**Density of states near the Fermi level and change in volume per atom of point defects in crystals that contain selenium**

The table below lists density of states near the Fermi level and change in volume per atom for 19 point defects in crystals that contain selenium. All values are calculated, using rev-vdW-DF2 in VASP 6.6.1.

| crystal | crystal structure | defect | DOS within 0.4 eV of the Fermi level (states/eV per atom) | change in volume (%) |
|---|---|---|---|---|
| Pt2Se3S | Pm | 25% Sb | 0.4 | 6.4 |
| NbWSe4 | P-6m2 | 25% Bi | 0.2 | 5.3 |
| TiPtTe2Se2 | P-3m1 | Bi-doped, cell of 24 atoms | 0.6 | 5.0 |
| Pt3TeSe4S | Cm | I-doped, cell of 27 atoms | 0.3 | 3.0 |
| Pt2TeSe3 | P3m1 | 8.33% I | 0.4 | 2.3 |
| ZrPt2Te3Se3 | Cm | 16.7% In | 0.3 | 1.7 |
| NbVSe2S2 | P3m1 | Br-doped, cell of 24 atoms | 0.6 | 1.4 |
| ZrWTe2Se2 | P3m1 | Ga-doped, cell of 24 atoms | 0.2 | 1.3 |
| PtSe2 | CdI2 type | Sn-doped, cell of 27 atoms | 0.3 | 0.6 |
| NbMoSe4 | P-6m2 | Ta-doped, cell of 24 atoms | 0.4 | 0.0 |
| NbSe2 | P-6m2 | Cl-doped, cell of 36 atoms | 0.7 | −0.1 |
| Hf4TeSe7 | P3m1 | Cl-doped, cell of 36 atoms | 0.3 | −0.5 |
| ZrHf3Te4Se4 | P3m1 | As-doped, cell of 36 atoms | 0.3 | −0.6 |
| W3MoTe4Se4 | Pm | 12.5% Br | 0.3 | −0.9 |
| HfReSe2S2 | P-6m2 | P-doped, +2.4% biaxial strain in the (0001) plane, cell of 24 atoms | 0.4 | −1.6 |
| PtSeS | P3m1 | 8.33% N | 0.2 | −1.9 |
| PtSnSe4 | P2/m | In-doped, cell of 24 atoms | 0.3 | −2.0 |
| Mo4Te5Se3 | Pm | 10% P | 0.4 | −2.3 |
| GeSe2 | CdI2 type | 5.56% P | 0.4 | −3.8 |

The largest change in volume per atom in the table belongs to Pt2Se3S with 25% Sb (6.4 %). The smallest belongs to GeSe2 with 5.56% P (−3.8 %). Density of states near the Fermi level and change in volume per atom don't seem related here. Neither one tells you much about the other.